## Point defects in crystals that contain barium compared by density of states near the Fermi level and distance to the site's neighbours

This memo covers 7 point defects in crystals that contain barium. Their density of states near the Fermi level and distance to the site's neighbours come from PBEsol calculations run in VASP 6.6.1 and are given in the table that follows.

| crystal | crystal structure | defect | DOS within 0.4 eV of the Fermi level (states/eV per atom) | mean distance to neighbours (Å) |
|---|---|---|---|---|
| BaMg2 | P6_3/mmc | La-doped, cell of 36 atoms | 0.87 | 3.77 |
| Ba2Bi | I4/mmm | 25% Sn | 0.57 | 3.66 |
| BaPd2As2 | P4/mmm | 12.5% Sb | 0.52 | 2.73 |
| BaSrPt2As2 | P-3m1 | Lu-doped, cell of 24 atoms | 0.47 | 3.29 |
| BaPd2P2 | Fmmm | Se-doped, cell of 30 atoms | 0.37 | 2.54 |
| BaFe2PbO6 | P4/mmm | 16.7% F | 0.31 | 2.19 |
| Ba2CuHgO4 | P4/mmm | Ag-doped, cell of 32 atoms | 0.10 | 2.07 |

In most rows, a larger distance to the site's neighbours is paired with a higher density of states near the Fermi level. Treat this as a tendency, not a rule. Lu-doped BaSrPt2As2 and BaPd2As2 with 12.5% Sb go against this tendency. The distance to the site's neighbours of Lu-doped BaSrPt2As2 (3.29 Å) is larger than that of BaPd2As2 with 12.5% Sb (2.73 Å), yet its density of states near the Fermi level (0.47 states/eV per atom) is lower than the density of states near the Fermi level of BaPd2As2 with 12.5% Sb (0.52 states/eV per atom). The density of states near the Fermi level spans a range from 0.10 states/eV per atom for Ag-doped Ba2CuHgO4 up to 0.87 states/eV per atom for La-doped BaMg2.